**Phosphorus-doped crystals that contain carbon: calculated change in volume per atom and distance to the site's neighbours**

The table lists 10 phosphorus-doped crystals that contain carbon with their change in volume per atom and distance to the site's neighbours, calculated with PET-OMat-S in UPET.

| crystal | crystal structure | defect | change in volume (%) | mean distance to neighbours (Å) |
|---|---|---|---|---|
| Si5GeSnC5 | R3 | P-doped, cell of 24 atoms | -0.518 | 1.825 |
| SiC | R3m | P-doped, cell of 40 atoms | -0.644 | 1.845 |
| Si5PbC6 | Cm | P-doped, cell of 24 atoms | -0.676 | 1.899 |
| Si7Ge2SnC6 | Pm | P-doped, cell of 32 atoms | 0.042 | 1.919 |
| Si3C | P-4m2 | P-doped, cell of 32 atoms | -0.156 | 1.964 |
| Si3Sn2C5 | P3m1 | P-doped, cell of 30 atoms | 3.457 | 2.255 |
| SiSnC2 | P6_3mc | P-doped, cell of 32 atoms | 3.099 | 2.318 |
| WC | WC type | P-doped, cell of 36 atoms | 2.268 | 2.323 |
| Ti3C2F | P-4m2 | P-doped, cell of 24 atoms | 3.862 | 2.387 |
| HfTiC2 | R-3m | P-doped, cell of 28 atoms | 3.224 | 2.419 |

The change in volume per atom ranges from -0.676 % for P-doped Si5PbC6 to 3.862 % for P-doped Ti3C2F. The distance to the site's neighbours and the change in volume per atom tend to rise together: a larger distance to the site's neighbours usually means a larger change in volume per atom. P-doped Si5PbC6 and P-doped Si5GeSnC5 go against this tendency: P-doped Si5PbC6 has the larger distance to the site's neighbours (1.899 Å against 1.825 Å), yet its change in volume per atom, -0.676 %, is smaller than that of P-doped Si5GeSnC5, -0.518 %. A second case of this kind involves P-doped WC and P-doped Si3Sn2C5. Here P-doped WC has the larger distance to the site's neighbours (2.323 Å versus 2.255 Å), and still the change in volume per atom of P-doped WC, 2.268 %, is smaller than that of P-doped Si3Sn2C5, 3.457 %. A mean change in volume per atom of 0.658 % holds for the 7 crystals that contain silicon, against 3.118 % for the rest.